### Crystals that contain phosphorus compared by minimum direct gaps

The table lists minimum direct gaps for 8 crystals that contain phosphorus, calculated with LDA in GPAW 26.7.0. All structures used here come from a prior relaxation with r2SCAN. The mean atomic mass needs no calculation, since the formula already fixes it.

```
crystal     structure  minimum direct gap (eV)  mean atomic mass (u)
Al4Sb3P         P-43m                      0.9                  63.0
AlGa3As3P        Amm2                      0.8                  61.5
Zn3P2        P4_2/nmc                      0.2                  51.6
Al6SbAs4P        P3m1                      0.5                  51.2
AlGaInP3       P6_3mc                      0.9                  50.7
ZnSiAsP    I2_12_12_1                      1.2                  49.8
ZnSiP2          I-42d                      1.2                  38.9
Li3PO4           Pnma                      5.9                  14.5
```

The minimum direct gap ranges from 0.2 eV for Zn3P2 up to 5.9 eV for Li3PO4. In most pairs, the crystal with the higher mean atomic mass has the smaller minimum direct gap. Al4Sb3P and Al6SbAs4P go against this. The mean atomic mass is 63.0 u for Al4Sb3P and 51.2 u for Al6SbAs4P, while the minimum direct gap is 0.9 eV for Al4Sb3P and 0.5 eV for Al6SbAs4P, so Al4Sb3P has the larger minimum direct gap despite its higher mean atomic mass.